Table of distance to the site's neighbours, change in volume per atom and density of states near the Fermi level for point defects in crystals that contain niobium

This table records the distance to the site's neighbours, change in volume per atom and density of states near the Fermi level calculated for 10 point defects in crystals that contain niobium. The unnamed code was used with r2SCAN+D3(BJ) throughout.

| crystal | crystal structure | defect | mean distance to neighbours (Å) | change in volume (%) | DOS within 0.4 eV of the Fermi level (states/eV per atom) |
|---|---|---|---|---|---|
| TiNbSe | P4/nmm | Br-doped, cell of 24 atoms | 2.712 | 0.77 | 0.6 |
| Nb3Ru | P4/mmm | Mo-doped, cell of 32 atoms | 2.750 | -0.38 | 0.6 |
| NbS2 | CdI2 type | 5.56% Se | 2.640 | 0.97 | 0.5 |
| NbSeS | Pm | 12.5% Bi | 2.811 | 4.36 | 0.4 |
| Nb2GaC | P6_3/mmc | Zn-doped, cell of 32 atoms | 2.970 | 0.06 | 0.4 |
| Zr2Hf2NbN5 | R3m | P-doped, cell of 40 atoms | 2.450 | 2.62 | 0.3 |
| NbWMo2S8 | P-6m2 | In-doped, cell of 48 atoms | 2.540 | 1.82 | 0.3 |
| HfNbSnS6 | P3m1 | Ti-doped, cell of 36 atoms | 2.446 | -1.28 | 0.3 |
| Nb2Sn2SeS7 | P3m1 | Ga-doped, cell of 36 atoms | 2.525 | 1.20 | 0.3 |
| Hf5NbC6 | P-3m1 | Sn-doped, cell of 48 atoms | 2.318 | 0.77 | 0.2 |

Where the density of states near the Fermi level was higher, the distance to the site's neighbours was usually larger too. The tendency did not hold for Br-doped TiNbSe and Zn-doped Nb2GaC. Br-doped TiNbSe had a density of states near the Fermi level of 0.6 states/eV per atom and a distance to the site's neighbours of 2.712 Å, while Zn-doped Nb2GaC had 0.4 states/eV per atom and 2.970 Å, so the higher density of states near the Fermi level came with the smaller distance to the site's neighbours. Splitting the table into the 3 crystals that contain hafnium and the rest gave mean distances to the site's neighbours of 2.405 Å and 2.707 Å.